**Films that contain tin: minimum direct gap and electron affinity**

Using VASP 6.6.1 at the PBE level, we have calculated the minimum direct gap and electron affinity of 6 films that contain tin, and the table below sets them side by side. The starting point for these calculations was a set of structures already relaxed with PBEsol.

```
crystal          crystal structure              film  minimum direct gap (eV)  electron affinity (eV)
SiGe2Sn(10-10)              P6_3mc  10.7 Å, H-capped                    0.452                    3.92
Ge2SnTe3(010)                   Cm             4.2 Å                    0.635                    3.90
Si2GeSn(11-20)                 R3m   8.1 Å, H-capped                    1.102                    3.47
Ge2Sn(11-20)                  P3m1   6.3 Å, H-capped                    1.320                    3.59
Ge2SnSe3(11-20)               P3m1             4.0 Å                    1.303                    3.78
SiGeSn2(11-20)                 R3m   4.3 Å, H-capped                    1.955                    3.18
```

On the whole, crystals with a larger electron affinity tend to have a smaller minimum direct gap, although the trend is not without exceptions. Ge2Sn(11-20) is one case that doesn't fit. Its electron affinity of 3.59 eV is larger than the 3.47 eV of Si2GeSn(11-20). Its minimum direct gap of 1.320 eV is larger than the 1.102 eV of Si2GeSn(11-20). In the table, SiGe2Sn(10-10) has the largest electron affinity and SiGeSn2(11-20) the smallest, with values of 3.92 eV and 3.18 eV respectively.